# Calculated formation energy and lattice parameter a of crystals of space group Imm2 that contain carbon

This table holds calculated formation energy and lattice parameter a for 11 crystals of space group Imm2 that contain carbon. I ran the calculations in VASP at the rev-vdW-DF2 level.

```
crystal     formation energy (eV/atom)  a (Å)
GeSn3C2                           0.66   3.80
Sn3C2                             0.90   3.08
SnC                               1.00   2.87
GeSn2C2                           0.87   2.99
Si4Ge2SnC3                        0.23   3.13
Si4Ge2PbC3                        0.26   3.15
Si2SnC3                           0.57   2.81
ZrSi4Ge2C3                        0.09   3.15
Si2GeC2                           0.58   2.94
HfSi4Ge2C3                        0.10   3.15
TiSi2C3                           0.21   2.79
```

No crystal here has a lattice parameter a above that of GeSn3C2 (3.80 Å) or below that of TiSi2C3 (2.79 Å). I see no clear relation between the formation energy and the lattice parameter a in this table. The 7 crystals that contain germanium have a mean lattice parameter a of 3.19 Å, the others one of 2.89 Å.